### Calculated effective hole mass, effective electron mass and minimum direct gap: crystals of two elements

The following 18 crystals of two elements are listed with their effective hole mass, effective electron mass and minimum direct gap, as calculated in GPAW with GLLB-SC. Structures: relaxed with r2SCAN+D3(BJ) prior to these calculations.

```
crystal  structure  hole mass (mₑ)  electron mass (mₑ)  minimum direct gap (eV)
PBr2           P-1            1.57               1.181                    3.355
TeCl2       rutile            2.25               0.759                    1.956
HfS2        P6_3mc            0.89               0.683                    3.025
BeCl2         Ibam            3.14               0.675                   10.576
AsI3           R-3            1.45               0.673                    3.386
HfS2     CdI2 type            0.86               0.658                    2.942
Sb2O3        Fd-3m            1.73               0.595                    5.227
MoSe2     P6_3/mmc            0.97               0.590                    1.765
WS2       P6_3/mmc            0.69               0.562                    2.161
Li2S        rutile            0.97               0.513                    5.492
SnS2        P6_3mc            1.61               0.431                    2.678
MgCl2         R-3m            1.48               0.411                    9.494
PbI2        P6_3mc            1.09               0.385                    3.785
CuI         P4/nmm            0.51               0.228                    3.143
HgI2      P4_2/nmc            0.50               0.213                    2.101
HgI         I4/mmm            0.61               0.199                    2.641
GaSe           R3m            0.33               0.145                    1.749
GaSe        P6_3mc            0.32               0.144                    1.736
```

Effective hole mass and effective electron mass tend to rise together: where effective hole mass is larger, effective electron mass is mostly larger. One exception: SnS2, with effective hole mass 1.61 mₑ, has an effective electron mass of 0.431 mₑ, while HfS2 (P6_3mc), with effective hole mass 0.89 mₑ, has 0.683 mₑ. So SnS2 has the larger effective hole mass but its effective electron mass is smaller. Effective electron mass ranges from 0.144 mₑ for GaSe (P6_3mc) to 1.181 mₑ for PBr2. Mean effective electron mass: 0.293 mₑ for the 3 crystals that contain selenium, 0.544 mₑ for the rest.